Computed minimum direct gap, lattice parameter a and density, crystals with the cubic perovskite structure

Calculations with SCAN in GPAW gave the minimum direct gap, lattice parameter a and density of the 14 crystals with the cubic perovskite structure in this table.

```
crystal,minimum direct gap (eV),a (Å),density (g/cm³)
CsPbCl3,2.3,5.641,4.130
CsCdBr3,1.7,5.525,4.775
CsGeBr3,0.7,5.540,4.347
HfSnO3,2.1,4.112,8.245
CsPbBr3,1.9,5.918,4.645
LiSrH3,3.4,3.790,2.977
KNbO3,2.7,3.982,4.734
CsSnBr3,0.7,5.829,4.120
LaAlO3,4.1,3.791,6.519
KTaO3,3.2,3.984,7.040
CsPbI3,1.5,6.319,4.745
CaLiH3,2.9,3.606,1.772
SrZrO3,4.3,4.133,5.334
PbTiO3,2.0,3.934,8.264
```

At 6.319 Å, the lattice parameter a of CsPbI3 is the largest. At 3.606 Å, that of CaLiH3 is the smallest. Crystals with a larger lattice parameter a mostly have a smaller minimum direct gap.

SrZrO3 breaks this tendency: its lattice parameter a is larger than that of CaLiH3 (4.133 Å against 3.606 Å), yet its minimum direct gap is larger (4.3 eV against 2.9 eV). The tendency fails for CsPbBr3 and CsGeBr3 too. With 5.918 Å against 5.540 Å, the lattice parameter a of CsPbBr3 is larger, yet its minimum direct gap, 1.9 eV, is larger than the 0.7 eV found for CsGeBr3. With almost equal lattice parameter a, 5.641 Å for CsPbCl3 and 5.540 Å for CsGeBr3, the two still differ clearly in minimum direct gap, 2.3 eV against 0.7 eV.